The minimum direct gap, electron affinity and ionisation energy of 10 films that contain tellurium are given below. Each value is a calculated result. The calculations used LDA in VASP 6.6.1. A separate relaxation with r2SCAN gave the crystal structures.

| crystal | crystal structure | film | minimum direct gap (eV) | electron affinity (eV) | ionisation energy (eV) |
|---|---|---|---|---|---|
| MgCdTe2(11-20) | P3m1 | 4.6 Å | 2.5 | 3.5 | 6.02 |
| MgZnTe2(11-20) | R3m | 4.4 Å | 2.5 | 3.4 | 5.88 |
| Zn2TeS(11-20) | R3m | 6.1 Å | 1.8 | 4.0 | 5.74 |
| CdTe(11-20) | wurtzite | 6.9 Å | 1.7 | 4.0 | 5.69 |
| GaTlTe2(100) | I4/mcm | 12.5 Å | 0.7 | 4.9 | 5.57 |
| Hg2TeS(11-20) | R3m | 4.4 Å | 1.2 | 4.3 | 5.51 |
| Cd3Te2Se(010) | Imm2 | 20.2 Å | 0.7 | 4.8 | 5.50 |
| Sc2GeTe4(100) | I-4m2 | 5.8 Å | 1.2 | 4.5 | 5.24 |
| Ge2TeSe(010) | Cm | 4.0 Å | 1.1 | 4.3 | 5.09 |
| SnPbTe2(110) | P4/mmm | 12.7 Å | 0.7 | 3.9 | 4.57 |

The minimum direct gap mostly falls as the electron affinity grows. A few crystals may break this pattern. An exception: Hg2TeS(11-20) has an electron affinity of 4.3 eV, above the 3.9 eV of SnPbTe2(110). Its minimum direct gap, 1.2 eV, is larger than the 0.7 eV of SnPbTe2(110). The largest electron affinity belongs to GaTlTe2(100), with 4.9 eV. The smallest belongs to MgZnTe2(11-20), with 3.4 eV.